### Substitution energy and density of states near the Fermi level for a set of point defects in crystals that contain tin

Below are the substitution energy and density of states near the Fermi level of 10 point defects in crystals that contain tin. They come from r2SCAN calculations in the unnamed code.

```
crystal,crystal structure,defect,substitution energy (eV),DOS within 0.4 eV of the Fermi level (states/eV per atom)
Th2Sn3Bi3,R-3m,"Sb-doped, cell of 32 atoms",-0.155,0.556
Ni4CuAuSn2,R-3m,"Cd-doped, cell of 32 atoms",0.543,0.545
CoSn2,I4/mcm,"Al-doped, cell of 24 atoms",-0.422,0.497
InNi3Sn2,P6/mmm,"Mg-doped, cell of 36 atoms",0.051,0.411
Re3SnTe4S4,R3m,"Se-doped, cell of 48 atoms",0.366,0.394
Y3SnC,Pm-3m,"Cd-doped, cell of 40 atoms",1.039,0.370
Ir5Sn7,I4mm,"Al-doped, cell of 36 atoms",-0.654,0.364
SiGe4Sn3,P-43m,"Sb-doped, cell of 32 atoms",0.764,0.137
Si3Sn,R-3m,"In-doped, cell of 32 atoms",0.276,0.079
GeSn6C5,P3m1,"Ga-doped, cell of 36 atoms",-1.808,0.069
```

The density of states near the Fermi level is highest for Sb-doped Th2Sn3Bi3, at 0.556 states/eV per atom, and lowest for Ga-doped GeSn6C5, at 0.069 states/eV per atom. Substitution energy and density of states near the Fermi level vary without a clear pattern across the table.